For 7 crystals of four elements, I calculated the formation energy and Young's modulus with PBE, using VASP 6.6.1. The values are collected below.

```
crystal,formation energy (eV/atom),Young's modulus (GPa)
Cs2TaNbO6 (Pmm2),-2.5440,77
Li6IClO2 (P4/mmm),-1.6881,80
Y2ScNbO7 (Cm),-3.3371,94
BaLiGaF6 (P312),-3.1597,58
Ga3B2SbAs4 (R3m),0.0837,113
Sc2AlInN4 (P3m1),-1.0886,148
AlGaB2N4 (Pm),-0.6731,330
```

The highest formation energy in the table belongs to Ga3B2SbAs4 (0.0837 eV/atom), and the lowest to Y2ScNbO7 (−3.3371 eV/atom). On the whole, the formation energy follows the Young's modulus: where the Young's modulus is higher, the formation energy is usually higher too.

Compare Y2ScNbO7 with Cs2TaNbO6. The Young's modulus is 94 GPa for Y2ScNbO7 and 77 GPa for Cs2TaNbO6, so it is higher for Y2ScNbO7, yet the formation energy of Y2ScNbO7, −3.3371 eV/atom, is lower than the −2.5440 eV/atom of Cs2TaNbO6. Of the crystals listed, 3 contain oxygen. Their mean formation energy is −2.5231 eV/atom, while the others have a mean of −1.2094 eV/atom.